# Table of effective electron mass, volume per atom and band gap for crystals of 5 elements

The following table gives the effective electron mass, volume per atom and band gap of 9 crystals of 5 elements. The values are results of PBEsol calculations carried out in VASP.

```
crystal,structure,electron mass (mₑ),volume per atom (Å³),band gap (eV)
ZrHfTiSnO8,P2,2.92,13.33,3.22
MgZnGaAgS4,I-4,0.19,20.86,1.80
Zn3CdTeSeS2,Cm,0.11,23.44,0.39
Mg2ZnCd3Te2Se4,Cm,0.10,28.39,0.78
Na6S2ClO8F,Fm-3m,0.54,14.18,4.82
MgAlGa3CdS8,R3m,0.51,19.47,1.45
Li4Sc2BiSbS8,P-1,0.83,18.84,1.09
BaLi2MgAs2O8,P-3,0.49,12.06,3.81
SrZrSnPbO6,P4/mmm,0.43,13.83,1.99
```

The band gap ranges from 0.39 eV for Zn3CdTeSeS2 to 4.82 eV for Na6S2ClO8F. Sorting the table by volume per atom shows the band gap decreasing for the most part.

An exception is MgZnGaAgS4: its volume per atom is larger than that of Li4Sc2BiSbS8 (20.86 Å³ against 18.84 Å³), yet its band gap is larger (1.80 eV against 1.09 eV). A mean band gap of 3.46 eV is found for the 4 crystals that contain oxygen, and of 1.10 eV for the rest.